Data memo: electron affinity, minimum direct gap and ionisation energy of films that contain silicon

Calculations with r2SCAN in the unnamed plane-wave code gave the electron affinity, minimum direct gap and ionisation energy shown below for 14 films that contain silicon.

| crystal | crystal structure | film | electron affinity (eV) | minimum direct gap (eV) | ionisation energy (eV) |
|---|---|---|---|---|---|
| K2SiF6(110) | Fm-3m | 11.4 Å | 0.80 | 7.954 | 8.75 |
| LiSiNO(100) | Pca2_1 | 10.5 Å | 2.03 | 4.234 | 6.18 |
| HfSiO4(10-10) | P6_3mc | 5.1 Å | 2.70 | 5.234 | 7.93 |
| Si2GeSn(11-20) | P3m1 | 4.0 Å, H-capped | 2.74 | 3.049 | 5.58 |
| SiSn(010) | Cm | 8.4 Å, H-capped | 3.51 | 1.196 | 4.70 |
| Si3Ge2(001) | C2/m | 10.7 Å, H-capped | 3.53 | 1.517 | 5.01 |
| Si5C(100) | I-4m2 | 5.4 Å, H-capped | 3.75 | 0.510 | 4.27 |
| CdSiN2(010) | Pna2_1 | 13.3 Å | 3.92 | 2.143 | 5.72 |
| CuSiAsS(11-20) | R3m | 3.8 Å | 4.03 | 1.488 | 5.50 |
| Ag2SiTe3(010) | Cmc2_1 | 7.6 Å | 4.04 | 1.316 | 5.36 |
| Si3As3N(0001) | P6_3/m | 7.7 Å | 4.19 | 0.883 | 4.98 |
| Si3N4(0001) | P6_3/m | 4.4 Å | 4.31 | 1.798 | 5.99 |
| CdSiP2(110) | I-42d | 10.0 Å | 4.39 | 1.287 | 5.64 |
| SiGeO4(010) | P2_1/c | 6.6 Å | 5.08 | 3.831 | 8.91 |

The minimum direct gap and the ionisation energy tend to rise together. Where the minimum direct gap is larger, the ionisation energy is mostly higher. The tendency does not hold for Si3Ge2(001) and CdSiP2(110). Although Si3Ge2(001) has the larger minimum direct gap, 1.517 eV against 1.287 eV, its ionisation energy of 5.01 eV is lower than the 5.64 eV of CdSiP2(110). Another deviation occurs between HfSiO4(10-10) and SiGeO4(010). The minimum direct gap is larger for HfSiO4(10-10) (5.234 eV) than for SiGeO4(010) (3.831 eV), whereas the ionisation energy is lower for HfSiO4(10-10) (7.93 eV) than for SiGeO4(010) (8.91 eV). The 3 crystals that contain oxygen have a mean minimum direct gap of 4.433 eV. The others average 2.104 eV.